Below are calculated values of the band gaps for 7 crystals that contain scandium. The method is PBE, and the program is ABINIT 10.8.3. Before these calculations, the structures were relaxed with PBEsol. The mean atomic mass is not a result of the calculations. It follows from the formula.

```
crystal     structure  band gap (eV)  mean atomic mass (u)
ScAlInBP4          Cm          0.000                    40
ScTaV2Re2        Imm2          0.000                   117
Sc3AlGa4P8       Fmm2          1.115                    43
ScTaH2           Pmmm          0.000                    57
YSc2AlN4         P2/m          0.269                    33
Ca2ScNbO6      P4/mmm          1.474                    31
ScAlB2N4          R3m          2.325                    19
```

The mean atomic mass and the band gap tend to move in opposite directions. Where the mean atomic mass is higher, the band gap is mostly smaller. The tendency fails for Sc3AlGa4P8 and ScAlInBP4. Of the two, Sc3AlGa4P8 has the higher mean atomic mass, with 43 u against 40 u. But the band gap of Sc3AlGa4P8 is larger: 1.115 eV against 0.000 eV.